The density, bulk modulus and shear modulus of crystals that contain germanium

Using GPAW with PBEsol, the density, bulk modulus and shear modulus were calculated for 9 crystals that contain germanium, and the table below gives the values.

| crystal | density (g/cm³) | bulk modulus (GPa) | shear modulus (GPa) |
|---|---|---|---|
| GeSn2Te2Se (P3m1) | 6.45 | 45 | 28.7 |
| SiGeSn2 (P3m1) | 5.08 | 53 | 21.8 |
| Cd2SiGeAs4 (I-4) | 5.33 | 65 | 30.8 |
| SrPdGe3 (I4mm) | 6.75 | 83 | 34.2 |
| GePbB2O6 (R-3) | 5.98 | 133 | 57.7 |
| Nb4Co4Si3Ge (P-43m) | 7.25 | 207 | 113.3 |
| W2Si3Ge (Cmmm) | 10.53 | 223 | 186.3 |
| HfGeO4 (P-42_1m) | 7.93 | 227 | 114.6 |
| SiGeSn2O8 (Immm) | 6.22 | 228 | 115.0 |

- Of all the entries, W2Si3Ge reaches the highest density and SiGeSn2 the lowest density, at 10.53 g/cm³ and 5.08 g/cm³ respectively.
- A tendency can be seen for the shear modulus to be higher in crystals whose density is higher.
- GeSn2Te2Se and GePbB2O6 run against this tendency: the density of GeSn2Te2Se is higher (6.45 g/cm³ against 5.98 g/cm³), yet its shear modulus is lower (28.7 GPa against 57.7 GPa).